The data cover 12 germanium-doped crystals. For each one the table gives the substitution energy, maximum gap near the Fermi level and change in volume per atom. We calculated them with r2SCAN, using the unnamed plane-wave code.

```
crystal	crystal structure	defect	substitution energy (eV)	max. gap near the Fermi level (eV)	change in volume (%)
AlGaO3	R3c	Ge-doped, cell of 40 atoms	6.835	3.9	2.23
ZnSe	wurtzite	Ge-doped, cell of 36 atoms	2.356	1.1	1.89
CdCN2	R-3m	Ge-doped, cell of 64 atoms	3.197	2.0	1.54
BiVO4	I4_1/a	Ge-doped, cell of 24 atoms	1.847	0.9	-0.71
SiC	wurtzite	Ge-doped, cell of 36 atoms	4.596	2.0	4.63
AlGa2N3	R3	Ge-doped, cell of 48 atoms	3.067	2.9	0.84
Mg2InPN4	Pmn2_1	Ge-doped, cell of 64 atoms	1.396	1.6	-0.60
GaAgTe2	I-42d	Ge-doped, cell of 32 atoms	1.538	0.3	0.93
CdS	wurtzite	Ge-doped, cell of 36 atoms	2.014	1.0	0.55
BaBiO3	R-3	Ge-doped, cell of 30 atoms	-1.404	0.9	-4.89
Al2GaInN4	Cm	Ge-doped, cell of 32 atoms	4.343	1.7	1.45
ZnS	zinc blende	Ge-doped, cell of 32 atoms	2.754	1.7	2.34
```

The change in volume per atom is largest for Ge-doped SiC and smallest for Ge-doped BaBiO3. The values are 4.63 % and -4.89 %. Sorting by substitution energy roughly sorts by change in volume per atom too. Crystals with a higher substitution energy mostly have a larger change in volume per atom.

The trend does not hold for Ge-doped Al2GaInN4 and Ge-doped ZnS. Substitution energy: 4.343 eV for Ge-doped Al2GaInN4, 2.754 eV for Ge-doped ZnS. Change in volume per atom: 1.45 % for Ge-doped Al2GaInN4, 2.34 % for Ge-doped ZnS. So Ge-doped Al2GaInN4 has the higher substitution energy, but its change in volume per atom is smaller. Of the crystals listed, 3 contain oxygen. On average their change in volume per atom is -1.12 %. The other crystals average 1.51 %. All defects carry no charge. Atoms are exchanged with the pure elements when computing the energies.